## Results for films that contain barium: band gap, surface energy and mean nearest-neighbour distance

Calculated with LDA in VASP 6.6.1, the band gap, surface energy and mean nearest-neighbour distance of 6 films that contain barium are collected in the table below.

| crystal | crystal structure | film | band gap (eV) | surface energy (J/m²) | mean nearest-neighbour distance (Å) |
|---|---|---|---|---|---|
| Ba2TiNbS6(10-10) | P-3m1 | 11.5 Å | 0.000 | 0.38 | 2.54 |
| Ba2IrO4(001) | I4/mmm | 13.1 Å | 0.000 | 0.58 | 2.19 |
| BaCa2Sb2(11-20) | P-3m1 | 5.1 Å | 1.257 | 0.63 | 3.08 |
| BaSrCuBrO2(11-20) | R3m | 4.1 Å | 1.560 | 0.60 | 2.15 |
| BaS(110) | rock salt | 4.4 Å | 2.443 | 0.65 | 2.91 |
| BaCO3(001) | Pnma | 13.3 Å | 3.693 | 0.65 | 1.56 |

In most pairs, the crystal with the larger band gap also has the higher surface energy. Compare BaSrCuBrO2(11-20) with BaCa2Sb2(11-20): the band gap is 1.560 eV against 1.257 eV, while the surface energy is 0.60 J/m² against 0.63 J/m², so BaSrCuBrO2(11-20) has the lower surface energy despite the larger band gap.